# Crystals that contain silver: calculated volume per atom and formation energy

Listed below are 8 crystals that contain silver together with their volume per atom and formation energy, as calculated with MACE-MPA-0 in MACE 0.3.16.

| crystal | volume per atom (Å³) | formation energy (eV/atom) |
|---|---|---|
| AgAuPdSn (Pmn2_1) | 18.35 | -0.2122 |
| Ag2PdSn (Pm) | 18.36 | -0.1828 |
| K4AgAuBi2 (C2/m) | 36.41 | -0.3923 |
| K5AgS3 (P-62m) | 33.13 | -0.8187 |
| Ag2Te (P2_1/c) | 23.54 | -0.0816 |
| KIn2AgSe4 (I-4) | 32.03 | -0.6184 |
| Co5Cu2Ag (Pm) | 12.12 | 0.2459 |
| AgI (rock salt) | 29.28 | -0.3133 |

In this set, no crystal exceeds Co5Cu2Ag in formation energy (0.2459 eV/atom), and none falls below K5AgS3 (-0.8187 eV/atom). The volume per atom and the formation energy broadly run against each other: where the volume per atom is larger, the formation energy is usually lower. A counterexample is provided by Ag2Te and AgAuPdSn. With a volume per atom of 23.54 Å³, Ag2Te lies above AgAuPdSn at 18.35 Å³, but its formation energy, at -0.0816 eV/atom, is higher than the -0.2122 eV/atom found for AgAuPdSn. For the 3 crystals that contain potassium, the formation energy averages -0.6098 eV/atom. The other crystals in the table average -0.1088 eV/atom.